## Table of maximum shift of a host atom and gap between filled and empty levels for point defects in crystals that contain zirconium

Listed here are 10 point defects in crystals that contain zirconium together with their maximum shift of a host atom and gap between filled and empty levels. All values were obtained from r2SCAN calculations carried out in VASP.

```
crystal     crystal structure                                                       defect  max. shift of a host atom (Å)  gap between filled and empty levels (eV)
ScZrAgS4                 Imma    S vacancy (next to 1 Ag, 1 Sc and 2 Zr), cell of 27 atoms                          1.843                                      0.97
Zr3N4                   I-43d                                 Zr vacancy, cell of 27 atoms                          0.824                                      0.27
Mg2Zr3O8               P6_3mc                             O interstitial, cell of 27 atoms                          0.427                                      4.08
ZrSeS                    Imma                                 Se vacancy, cell of 23 atoms                          0.365                                      0.00
SrZrTeO6                 P312                                  O vacancy, cell of 26 atoms                          0.356                                      2.62
ZrHf2Se6                    –  Se vacancy (next to 2 Hf and 1 Zr), sheet, cell of 26 atoms                          0.339                                      0.00
ZrHfO4                  P-4m2                                 Zr vacancy, cell of 23 atoms                          0.300                                      1.03
ZrHfGe2O8                 I-4            Hf-on-Ge antisite (site 1 of 2), cell of 24 atoms                          0.182                                      4.85
ZrTiPt2Sn2                R3m                          Pt-on-Ti antisite, cell of 24 atoms                          0.059                                      0.00
ZrHf3O8                  P2/m            Zr-on-Hf antisite (site 1 of 2), cell of 24 atoms                          0.021                                      4.31
```

Among these crystals, the S vacancy in ScZrAgS4 shows the largest maximum shift of a host atom (1.843 Å), while the Zr-on-Hf antisite in ZrHf3O8 shows the smallest (0.021 Å). No clear relation between the maximum shift of a host atom and the gap between filled and empty levels is apparent in this table.